This table lists the maximum atomic spin moment and gap between filled and empty levels of 8 silicon vacancies in crystals that contain nitrogen. All values were calculated with r2SCAN in VASP. Before these calculations, all structures had been relaxed with PBEsol.

```
crystal    crystal structure                                      defect  max. spin moment of an atom (μB)  gap between filled and empty levels (eV)
MgSiN2                Pna2_1                Si vacancy, cell of 31 atoms                             0.585                                       0.4
Si2GeN4                   Cc  Si vacancy (site 1 of 2), cell of 27 atoms                             0.528                                       0.5
Si4GeSnN8                 Pm  Si vacancy (site 1 of 4), cell of 27 atoms                             0.800                                       0.1
Si5GeN8                 R-3m  Si vacancy (4-fold site), cell of 27 atoms                             0.511                                       0.0
Si3N4                 P6_3/m                Si vacancy, cell of 27 atoms                             0.734                                       0.0
Si2CN4                  Aea2                Si vacancy, cell of 27 atoms                             0.629                                       0.6
Si3Ge3N8                  Pm  Si vacancy (site 2 of 3), cell of 27 atoms                             0.689                                       0.0
Si2N2O                Cmc2_1                Si vacancy, cell of 29 atoms                             0.644                                       0.6
```

Of the crystals listed, the Si vacancy in Si4GeSnN8 has the largest maximum atomic spin moment (0.800 μB) and the Si vacancy in Si5GeN8 the smallest (0.511 μB). Knowing the gap between filled and empty levels of a crystal in this table tells you little about its maximum atomic spin moment.